## Ionisation energy and minimum direct gap of films that contain aluminium

The table lists the ionisation energy and minimum direct gap of 14 films that contain aluminium, calculated with PBE+D4 in VASP 6.6.1. The structures used here are those relaxed with PBE.

```
crystal             crystal structure                     film  ionisation energy (eV)  minimum direct gap (eV)
KAlF4(100)                          –    7 Å, F at the surface                     9.1                    6.371
KAlHF3(100)                         –    7 Å, H at the surface                     7.2                    5.909
KAlClF3(100)                        –   7 Å, Cl at the surface                     7.8                    5.128
Al2O3(100)                       C2/m                   17.4 Å                     6.8                    4.504
KAlBrF3(100)                        –   7 Å, Br at the surface                     7.0                    4.444
LiAlS2(11-20)                     R3m                    7.6 Å                     6.1                    2.608
AlAgTe2(11-20)                   R-3m                    8.2 Å                     5.5                    2.226
AlBN2(010)                          –  10 Å, Al at the surface                     5.2                    2.199
AlAs(110)                 zinc blende                   12.2 Å                     5.3                    1.620
Al2CuAgO4(11-20)                P-6m2                    7.3 Å                     4.6                    1.026
Al2Ga2InSb5(11-20)                R3m                    8.9 Å                     4.7                    0.984
AlGaIn2N4(010)                     Cm                    8.4 Å                     5.3                    0.792
AlBSb2(11-20)                     R3m                    8.1 Å                     4.7                    0.669
Al5As3P2(11-20)                   R3m                    6.0 Å                     5.4                    0.369
```

The minimum direct gap is largest for KAlF4(100) and smallest for Al5As3P2(11-20), at 6.371 eV and 0.369 eV. The ionisation energy mostly follows the minimum direct gap, being higher in crystals whose minimum direct gap is larger. Al2CuAgO4(11-20) and Al5As3P2(11-20) run against the tendency. Al2CuAgO4(11-20) has the larger minimum direct gap, 1.026 eV against 0.369 eV, yet the lower ionisation energy, 4.6 eV against 5.4 eV. Crystals that contain fluorine (4 in the table) average 5.463 eV in minimum direct gap, the remaining ones 1.700 eV.